Using the unnamed code and r2SCAN, I worked out the mean nearest-neighbour distance, surface energy and density of states near the Fermi level of 17 films with (010) faces. The results are gathered in the table.

```
crystal           crystal structure    film  mean nearest-neighbour distance (Å)  surface energy (J/m²)  DOS within 0.2 eV of the Fermi level (states/eV per atom)
Ti3CoPd2Ge3(010)               Amm2  11.5 Å                               2.4938                   2.05                                                      0.649
VW3(010)                       Cmmm   8.9 Å                               2.6441                   3.42                                                      0.766
TaW(010)                       Cmmm  13.9 Å                               2.7460                   2.93                                                      0.824
Nb2VSn(010)                    Ama2   3.7 Å                               2.5462                   2.09                                                      0.959
HfTaNbC3(010)                  Imm2   6.7 Å                               2.1885                   1.65                                                      0.237
Al3Cu(010)                     C2/m   7.0 Å                               2.6124                   1.07                                                      0.365
NiPdSi2(010)                 Pmc2_1  11.9 Å                               2.3262                   1.90                                                      0.432
Pd5PtSi3(010)                  Amm2  16.7 Å                               2.4207                   1.55                                                      0.207
VCrAs2(010)                  Pmc2_1  18.5 Å                               2.3769                   2.22                                                      0.648
TiVSi4(010)                    Amm2   3.5 Å                               2.4059                   2.15                                                      0.710
CoNiGe2(010)                 Pmn2_1  21.3 Å                               2.3237                   2.39                                                      0.504
TiNbSi4(010)                   Amm2   7.0 Å                               2.4598                   1.93                                                      0.448
NiPdSiGe(010)                Pmc2_1  17.8 Å                               2.3539                   1.71                                                      0.391
TiCoMo(010)                    Ima2   5.8 Å                               2.4103                   2.85                                                      1.371
PtRu2(010)                     Immm   7.6 Å                               2.5996                   3.07                                                      1.358
Ta3WMo2(010)                   Amm2   9.6 Å                               2.6126                   3.53                                                      0.948
TiAl2(010)                     Cmmm  18.2 Å                               2.7191                   1.70                                                      0.424
```

The surface energy and the density of states near the Fermi level largely move in step: the higher the one, the higher the other, as a rule. The tendency does not hold for VW3(010) compared with Nb2VSn(010). Although the surface energy of VW3(010) is higher (3.42 J/m² against 2.09 J/m²), its density of states near the Fermi level, 0.766 states/eV per atom, is lower than the 0.959 states/eV per atom of Nb2VSn(010). A further case is Ta3WMo2(010) compared with TiCoMo(010). Here Ta3WMo2(010) has the higher surface energy (3.53 J/m², against 2.85 J/m² for TiCoMo(010)), and still its density of states near the Fermi level of 0.948 states/eV per atom is lower than the 1.371 states/eV per atom I obtained for TiCoMo(010). The 5 crystals that contain silicon average 0.438 states/eV per atom in density of states near the Fermi level. The remaining ones average 0.754 states/eV per atom. The densities of states near the Fermi level range from 0.207 states/eV per atom for Pd5PtSi3(010) up to 1.371 states/eV per atom for TiCoMo(010).